Using Quantum ESPRESSO at the PBE level, we calculated the gap between filled and empty levels and defect formation energy of 9 titanium vacancies. The table summarizes the results.

| crystal | crystal structure | defect | gap between filled and empty levels (eV) | defect formation energy (eV) |
|---|---|---|---|---|
| TiO2 | Pnma | Ti vacancy, cell of 23 atoms | 0.03 | 15.60 |
| HfTiO4 | Pmn2_1 | Ti vacancy, cell of 23 atoms | 0.69 | 15.31 |
| Li4TiO4 | Cmcm | Ti vacancy, cell of 35 atoms | 0.39 | 15.22 |
| HfTi3O8 | P-4m2 | Ti vacancy (site 2 of 2), cell of 47 atoms | 0.00 | 15.20 |
| TiZn2O4 | P4_122 | Ti vacancy, cell of 27 atoms | 0.00 | 13.22 |
| Ti3VO8 | Pm | Ti vacancy (site 1 of 3), cell of 23 atoms | 0.28 | 11.61 |
| TiSiC2 | P6_3mc | Ti vacancy, cell of 31 atoms | 0.00 | 7.10 |
| TiGaCl6 | – | Ti vacancy, sheet, cell of 31 atoms | 1.97 | 3.37 |
| Ti7NiSi8 | Cm | Ti vacancy (site 4 of 5), cell of 31 atoms | 0.00 | 3.04 |

No consistent trend connects the gap between filled and empty levels with the defect formation energy here.